Density and volume per atom in a set of crystals that contain lead

Here we look at 15 crystals that contain lead. Their density and volume per atom were calculated with PBEsol in Quantum ESPRESSO and are given in the table. Note for the mean atomic mass: it comes from the formula alone, not from the calculations.

```
crystal,density (g/cm³),volume per atom (Å³),mean atomic mass (u)
ZrSnPb2O6 (R3m),8.5,14.136,72.03
Ge2SnPb (P-4m2),6.5,30.137,117.79
CsKPbO3 (P2_1/m),5.8,20.291,71.20
Pb7Se3S4 (R-3m),8.1,26.750,129.68
HfSi4PbN8 (R3m),6.9,10.516,43.58
BePb3SeS3 (R3m),6.1,27.363,100.72
Ge5Pb3 (R3m),7.4,27.798,123.09
HfSnPbC (P3m1),10.2,21.110,129.10
LiSnPb2 (Heusler),8.6,26.148,135.01
HfPbO3 (R3m),10.1,14.234,86.74
SnPb3Te4 (Pm-3m),7.9,32.704,156.34
CsPbI3 (Pnma),5.5,43.442,144.16
Pb3PN (Pm-3m),9.4,23.490,133.32
Ag2SnPbTe4 (I-4),6.1,35.565,131.51
CuPbTe2 (P4/mmm),8.1,26.815,131.49
```

The volume per atom spans from 10.516 Å³ for HfSi4PbN8 to 43.442 Å³ for CsPbI3. The mean atomic mass and the volume per atom mostly rise together here. Not every pair fits. Pb3PN has a mean atomic mass of 133.32 u and Ge2SnPb one of 117.79 u, so the mean atomic mass of Pb3PN is higher, but the volume per atom of Pb3PN is smaller: 23.490 Å³, compared with 30.137 Å³ for Ge2SnPb.